The following entries cover 15 crystals with the hcp structure. Their density and lattice parameter c are calculated values, obtained with PET-OMAD-S in UPET.

| crystal | density (g/cm³) | c (Å) |
|---|---|---|
| Tl | 11.9 | 5.5911 |
| Re | 21.2 | 4.4420 |
| Bi | 11.6 | 5.6975 |
| Cd | 8.9 | 5.5423 |
| Al | 2.8 | 4.7134 |
| Ba | 3.9 | 7.1126 |
| Pt | 21.4 | 4.7217 |
| Cr | 7.5 | 4.3971 |
| Be | 1.9 | 3.5511 |
| Au | 19.3 | 4.8010 |
| Fe | 9.4 | 3.8426 |
| Li | 0.6 | 4.9704 |
| Cs | 1.9 | 8.9179 |
| Nb | 8.5 | 5.1820 |
| Hf | 13.6 | 4.9872 |

Sorting the crystals by lattice parameter c leaves the density without any clear pattern. No crystal in the table exceeds the density of Pt, which is 21.4 g/cm³, and none falls below that of Li, which is 0.6 g/cm³.